A comparison of band gaps across crystals of space group R-3m that contain sulfur

Using SCAN in VASP 6.6.1, I worked out the band gaps for 10 crystals of space group R-3m that contain sulfur, and these calculated values make up the table below. The crystal structures had already been relaxed with PBEsol before these calculations were done. The mean atomic mass is fixed by the formula, so it is not one of the calculated results.

\begin{tabular}{lrr}
\hline
crystal & band gap (eV) & mean atomic mass (u) \\
\hline
Cs2ZnS2O6 & 4.6 & 44.7 \\
Zr3TiS8 & 0.2 & 48.2 \\
Cs2CdS2O6 & 4.0 & 48.9 \\
Cs2HgS2O6 & 2.0 & 57.0 \\
Sr2TeS & 1.9 & 83.7 \\
Cd2TeS & 0.0 & 96.1 \\
Sn2TeS & 0.0 & 99.3 \\
Rh3Pb2S2 & 0.0 & 112.5 \\
Hg2SeS & 0.0 & 128.1 \\
Pb2SeS & 0.5 & 131.4 \\
\hline
\end{tabular}

Along Cs2ZnS2O6 4.6 eV, Cs2CdS2O6 4.0 eV, Cs2HgS2O6 2.0 eV the band gap drops with each step down the group. The data suggest that the band gap tends to decrease as the mean atomic mass increases, even if not every crystal follows this. Pb2SeS and Cd2TeS are a case where the tendency fails, since Pb2SeS has the higher mean atomic mass (131.4 u compared with 96.1 u) but a band gap that is larger (0.5 eV compared with 0.0 eV). Zr3TiS8 (mean atomic mass 48.2 u) and Cs2CdS2O6 (mean atomic mass 48.9 u) are nearly identical in mean atomic mass but not in band gap, which is 0.2 eV and 4.0 eV respectively.